**Formation energy and mean nearest-neighbour distance for a set of crystals of space group R-3m that contain tungsten**

The following table gives calculated values of formation energy and mean nearest-neighbour distance for 21 crystals of space group R-3m that contain tungsten. All values were obtained with PET-OMAD-S in UPET 0.3.1.

```
crystal  formation energy (eV/atom)  mean nearest-neighbour distance (Å)
NbW4                          −0.03                                2.739
Nb2WMo2                       −0.07                                2.732
W2SiC                          0.01                                2.278
TaWB2                         −0.43                                2.237
ZrWN2                         −1.00                                2.191
ZrWC2                         −0.50                                2.221
TaWGe2                         0.42                                2.560
TaW6Mo                        −0.05                                2.736
TaW2C                          0.02                                2.315
Hf2W3N5                       −0.73                                2.175
WMoB4                         −0.43                                1.931
Ti3W                           0.05                                2.739
NbW3                           0.50                                2.764
TiW4                          −0.09                                2.701
AlW2C                          0.01                                2.299
TiWN2                         −1.00                                2.116
W2N                           −0.29                                2.155
Rh2W2C                        −0.09                                2.335
W4Mo                           0.00                                2.726
TaWC2                         −0.25                                2.192
TiWC2                         −0.51                                2.151
```

The mean formation energy is −0.76 eV/atom among the 4 crystals that contain nitrogen and −0.08 eV/atom among those that do not. In general, the mean nearest-neighbour distance increases with the formation energy, although the correspondence is not strict. One departure concerns TaWGe2 and NbW4. With a formation energy of 0.42 eV/atom, TaWGe2 exceeds NbW4 (−0.03 eV/atom), while its mean nearest-neighbour distance, at 2.560 Å, is smaller than that of NbW4, at 2.739 Å.